Volume per atom and band gap in a set of crystals that contain indium

We used VASP with SCAN+rVV10 to calculate the volume per atom and band gap of 14 crystals that contain indium. The table shows what came out. Only the mean atomic mass is not a calculated result here. It follows from the formula alone.

```
crystal              volume per atom (Å³)  mean atomic mass (u)  band gap (eV)
La2AlInO6 (R-3)                    12.330                    52            4.9
Al2InSi3C3N3 (P31m)                10.981                    28            3.4
Sc3InN4 (P-43m)                    14.652                    38            2.6
LiInO2 (I4_1/amd)                  10.720                    38            2.5
GaInS3 (Cmc2_1)                    22.212                    56            2.2
GaInO3 (Cmc2_1)                    12.245                    47            2.0
ScInN2 (P-4m2)                     14.909                    47            1.6
ScIn3N4 (P-43m)                    15.191                    56            1.4
InB4Sb4P (I-4)                     18.879                    68            0.9
InAgAuBSe4 (I-4)                   22.701                    93            0.4
InAs (zinc blende)                 28.038                    95            0.0
InBi (zinc blende)                 37.184                   162            0.0
InAu2BSe4 (I-4)                    22.453                   104            0.0
HfIn3N4 (Pm-3m)                    12.585                    72            0.0
```

Most of the time, the crystals whose volume per atom is larger are also the ones whose mean atomic mass is higher. This does not hold for GaInS3 and HfIn3N4, though: the volume per atom of GaInS3 is larger (22.212 Å³ compared with 12.585 Å³), yet its mean atomic mass is lower than that of HfIn3N4 (56 u compared with 72 u). Sc3InN4 and La2AlInO6 also break the pattern: Sc3InN4 has the larger volume per atom (14.652 Å³ against 12.330 Å³), yet its mean atomic mass of 38 u is lower than the 52 u of La2AlInO6. For the 3 crystals in the table that contain oxygen, the mean volume per atom comes to 11.765 Å³. For all the others it is 19.980 Å³.